Calculated work function and density of states near the Fermi level for films with (001) faces

For 10 films with (001) faces, the work function and density of states near the Fermi level given below were calculated with optB88-vdW using CP2K 2026.2. Each crystal structure had been relaxed with PBEsol beforehand.

```json
[
  {"crystal": "Zn2Al3(001)", "crystal structure": "Immm", "film": "21.2 Å", "work function (eV)": 4.328, "DOS within 0.2 eV of the Fermi level (states/eV per atom)": 0.358},
  {"crystal": "Pd(001)", "crystal structure": "fcc", "film": "11.6 Å", "work function (eV)": 5.411, "DOS within 0.2 eV of the Fermi level (states/eV per atom)": 2.072},
  {"crystal": "Nb2HCl(001)", "crystal structure": "–", "film": "8 Å, Cl at the surface", "work function (eV)": 4.241, "DOS within 0.2 eV of the Fermi level (states/eV per atom)": 1.077},
  {"crystal": "Ta3Si2Ge4(001)", "crystal structure": "C2", "film": "20.0 Å", "work function (eV)": 4.512, "DOS within 0.2 eV of the Fermi level (states/eV per atom)": 0.546},
  {"crystal": "Nb2HBr(001)", "crystal structure": "–", "film": "8 Å, Br at the surface", "work function (eV)": 3.922, "DOS within 0.2 eV of the Fermi level (states/eV per atom)": 1.062},
  {"crystal": "ScB12(001)", "crystal structure": "Fm-3m", "film": "11.1 Å", "work function (eV)": 5.693, "DOS within 0.2 eV of the Fermi level (states/eV per atom)": 0.160},
  {"crystal": "Nb2HF(001)", "crystal structure": "–", "film": "8 Å, F at the surface", "work function (eV)": 5.372, "DOS within 0.2 eV of the Fermi level (states/eV per atom)": 1.079},
  {"crystal": "PtAs2(001)", "crystal structure": "C2/m", "film": "22.1 Å", "work function (eV)": 4.688, "DOS within 0.2 eV of the Fermi level (states/eV per atom)": 0.388},
  {"crystal": "NiSi(001)", "crystal structure": "–", "film": "9 Å, Ni at the surface", "work function (eV)": 4.822, "DOS within 0.2 eV of the Fermi level (states/eV per atom)": 0.316},
  {"crystal": "Y5AuTe4(001)", "crystal structure": "–", "film": "9 Å, Y at the surface", "work function (eV)": 3.435, "DOS within 0.2 eV of the Fermi level (states/eV per atom)": 0.708}
]
```

The largest work function belongs to ScB12(001), at 5.693 eV. The smallest belongs to Y5AuTe4(001), at 3.435 eV. Knowing the work function of a crystal in this table says little about its density of states near the Fermi level. The work function is 5.411 eV for Pd(001) and 5.372 eV for Nb2HF(001), nearly the same. The density of states near the Fermi level, however, is 2.072 states/eV per atom for Pd(001) and 1.079 states/eV per atom for Nb2HF(001).